Point defects in crystals that contain silicon: gap between filled and empty levels, distance to the site's neighbours and maximum atomic spin moment

This page collects gap between filled and empty levels, distance to the site's neighbours and maximum atomic spin moment for 9 point defects in crystals that contain silicon. All values come from LDA calculations in VASP 6.6.1.

\begin{tabular}{lrrrrr}
\hline
crystal & crystal structure & defect & gap between filled and empty levels (eV) & mean distance to neighbours (Å) & max. spin moment of an atom (μB) \\
\hline
Si3Ge3N8 & C2 & Ga-doped, cell of 28 atoms & 0.0 & 1.88 & 0.07 \\
Mg2SiGeO6 & R3 & In-doped, cell of 40 atoms & 0.0 & 2.09 & 0.08 \\
SiGeN2O & Cc & 16.7\% Al & 0.0 & 1.81 & 0.12 \\
SiO2 & P3\_221 & Sb-doped, cell of 27 atoms & 0.3 & 1.96 & 0.22 \\
Si2GeO6 & C2 & Sb-doped, cell of 36 atoms & 0.4 & 1.96 & 0.23 \\
SiGeO4 & Pc & B-doped, cell of 24 atoms & 0.1 & 1.45 & 0.25 \\
Si3N4 & I-43d & C-doped, cell of 28 atoms & 0.5 & 1.81 & 0.33 \\
Na2SiO3 & Cmc2\_1 & N-doped, cell of 36 atoms & 0.5 & 1.71 & 0.40 \\
Si2CO6 & C2 & 16.7\% N & 0.3 & 1.39 & 0.52 \\
\hline
\end{tabular}

The maximum atomic spin moment ranges from 0.07 μB for Ga-doped Si3Ge3N8 to 0.52 μB for Si2CO6 with 16.7% N. The table shows a tendency for gap between filled and empty levels and maximum atomic spin moment to rise together.

The tendency does not hold for C-doped Si3N4 and Si2CO6 with 16.7% N. With 0.5 eV against 0.3 eV, C-doped Si3N4 has the larger gap between filled and empty levels, yet its maximum atomic spin moment (0.33 μB) is smaller than that of Si2CO6 with 16.7% N (0.52 μB). Averaging the maximum atomic spin moment gives 0.15 μB over the 5 crystals that contain germanium and 0.37 μB over the others.